Calculated minimum direct gaps of crystals of space group Cmmm

With PBE in FLEUR MaX-R8.1, the minimum direct gaps were calculated for 9 crystals of space group Cmmm. The table collects the results. The geometries come from an earlier relaxation with LDA. Of the listed quantities, only the mean atomic mass is not a calculated result, since the formula fixes it.

| crystal | minimum direct gap (eV) | mean atomic mass (u) |
|---|---|---|
| Sc3AlN4 | 0.20 | 27.23 |
| Sc3InN4 | 0.75 | 38.21 |
| ZrSiO4 | 1.49 | 30.55 |
| TiGeO4 | 1.35 | 30.75 |
| HfGeO4 | 1.83 | 52.52 |
| HfSnO4 | 2.60 | 60.20 |
| SnSiO4 | 2.41 | 35.13 |
| ZrGeO4 | 1.53 | 37.98 |
| HfSiO4 | 1.97 | 45.10 |

As a tendency, mean atomic mass and minimum direct gap rise together. Entries with a higher mean atomic mass generally show a larger minimum direct gap. One exception is Sc3InN4: its mean atomic mass is higher than that of ZrSiO4 (38.21 u against 30.55 u), yet its minimum direct gap is smaller, at 0.75 eV against 1.49 eV. At the top end of the minimum direct gap range stands HfSnO4 with 2.60 eV. The bottom end is Sc3AlN4 with 0.20 eV. Along TiGeO4 1.35 eV, ZrGeO4 1.53 eV, HfGeO4 1.83 eV, where one element moves down its group of the periodic table, the minimum direct gap goes up at every step.